Using UPET 0.3.1 and PET-OMAD-S, we calculated the transverse speed of sound, bulk modulus and Young's modulus of 9 crystals that contain iridium, and the table that follows lists them for each crystal.

```
crystal    structure  transverse speed of sound (km/s)  bulk modulus (GPa)  Young's modulus (GPa)
NbIr3     Cu3Au type                             3.174               304.2                    474
NiIr3          P-6m2                             2.775               330.5                    398
AgPtIr3          R3m                             2.483               269.7                    320
TiAlIrRu       F-43m                             3.352               220.7                    315
Al3GaIr4       Im-3m                             2.666               226.6                    264
AgIrRu2         Pmm2                             2.563               259.7                    257
IrSbSe         P2_13                             2.636               133.8                    193
Al3Ir           Pmm2                             2.718               151.5                    155
Ti2Zn5Ir      I4/mmm                             2.191               136.3                    117
```

The bulk modulus ranges from 133.8 GPa for IrSbSe up to 330.5 GPa for NiIr3. There is a general tendency in the table for the Young's modulus to increase as the bulk modulus increases. Not every pair follows the trend. Compare AgIrRu2 and TiAlIrRu: the bulk modulus is 259.7 GPa for AgIrRu2 and 220.7 GPa for TiAlIrRu, while the Young's modulus is 257 GPa and 315 GPa, so here the Young's modulus is lower for the crystal whose bulk modulus is higher.